Computed values of distance to the site's neighbours and change in volume per atom, point defects in crystals that contain gallium

The table below lists 14 point defects in crystals that contain gallium with their distance to the site's neighbours and change in volume per atom. All values were calculated with r2SCAN+D3(BJ) in VASP.

| crystal | crystal structure | defect | mean distance to neighbours (Å) | change in volume (%) |
|---|---|---|---|---|
| Ga2AsN | P-4m2 | Sb-doped, cell of 32 atoms | 2.61 | 5.627 |
| GaIn5As3N3 | P31m | Sb-doped, cell of 36 atoms | 2.67 | 1.324 |
| Ga4Se3S | Pm | I-doped, cell of 32 atoms | 2.77 | 1.289 |
| Ga8Te3Se5 | P3m1 | 20% Sb | 2.69 | 1.286 |
| GaInSe2 | P3m1 | 25% Sn | 2.81 | 1.224 |
| GaIn2SeS3 | P3m1 | Sb-doped, cell of 28 atoms | 2.76 | 1.046 |
| Ga4Te3Se | P3m1 | 6.25% Cd | 2.70 | 0.469 |
| Ga3InS4 | P3m1 | As-doped, cell of 32 atoms | 2.38 | 0.099 |
| Ga4In2Se3S3 | Cm | 25% Si | 2.35 | -0.249 |
| Ga2TeSe | P6_3mc | As-doped, cell of 32 atoms | 2.44 | -1.390 |
| Ga4TeSe3 | P6_3mc | 12.5% Ge | 2.67 | -1.482 |
| GaS | R-3m | 7.14% C | 2.01 | -2.584 |
| GaTe | P-6m2 | P-doped, cell of 32 atoms | 2.35 | -3.033 |
| Ga3SbAs2 | P3m1 | 25% C | 2.21 | -8.369 |

The change in volume per atom is largest for Sb-doped Ga2AsN (5.627 %) and smallest for Ga3SbAs2 with 25% C (-8.369 %). Crystals with a larger distance to the site's neighbours mostly have a larger change in volume per atom as well. Sb-doped GaIn2SeS3 and Sb-doped Ga2AsN go against this tendency. With a distance to the site's neighbours of 2.76 Å, Sb-doped GaIn2SeS3 is above Sb-doped Ga2AsN (2.61 Å), while the change in volume per atom of Sb-doped GaIn2SeS3, 1.046 %, is smaller than that of Sb-doped Ga2AsN, 5.627 %.